For 8 crystals of space group P2_13, the mean nearest-neighbour distance and density given in the table were obtained from SevenNet-l3i5 calculations performed with SevenNet. The mean atomic mass is not a calculated result but follows directly from the chemical formula.

```
crystal,mean nearest-neighbour distance (Å),density (g/cm³),mean atomic mass (u)
MgPt,2.679,11.04,110
PtGe,2.604,13.49,134
AlPd,2.592,7.50,67
PtSi,2.474,12.53,112
AlCo,2.430,5.80,43
CoGe,2.376,8.73,66
FeSi,2.283,6.32,42
NaClO3,1.699,2.37,21
```

In general, a larger mean nearest-neighbour distance goes along with a higher mean atomic mass in this set. Not all pairs follow the trend. For MgPt, the mean nearest-neighbour distance is larger than for PtGe (2.679 Å against 2.604 Å), while the mean atomic mass of MgPt (110 u) is lower than that of PtGe (134 u). The mean nearest-neighbour distance ranges from 1.699 Å for NaClO3 to 2.679 Å for MgPt.